## Volume per atom, refractive index and static permittivity across crystals of two elements

Below are 12 crystals of two elements. For each one, the table shows the volume per atom, refractive index and static permittivity that come out of our r2SCAN+D4 calculations in the unnamed plane-wave code.

| crystal | structure | volume per atom (Å³) | long-wavelength refractive index | static relative permittivity |
|---|---|---|---|---|
| Mg3N2 | R-3c | 11.858 | 2.317 | 12 |
| AgCl | rock salt | 20.957 | 2.139 | 10 |
| SiO2 | C222_1 | 14.441 | 1.479 | 4 |
| AcBr3 | P6_3/m | 33.341 | 1.939 | 8 |
| InSe | Pnnm | 26.766 | 3.204 | 17 |
| CaF2 | Pnnm | 15.738 | 1.424 | 6 |
| ZnF2 | P4_2/mnm | 11.453 | 1.555 | 7 |
| MgF2 | P4_2/mnm | 10.773 | 1.397 | 5 |
| AcI3 | P6_3/m | 42.001 | 2.137 | 9 |
| Ga2O3 | C2/m | 10.409 | 1.939 | 11 |
| MgSe | NiAs type | 20.311 | 2.412 | 14 |
| SiC | wurtzite | 10.268 | 2.563 | 10 |

InSe has the highest static permittivity in the table, 17, and SiO2 has the lowest, 4. Refractive index and static permittivity tend to move together here: a higher refractive index usually comes with a higher static permittivity. SiC breaks this: its refractive index is 2.563 against 2.317 for Mg3N2, so it has the higher refractive index, yet its static permittivity of 10 is lower than the 12 of Mg3N2.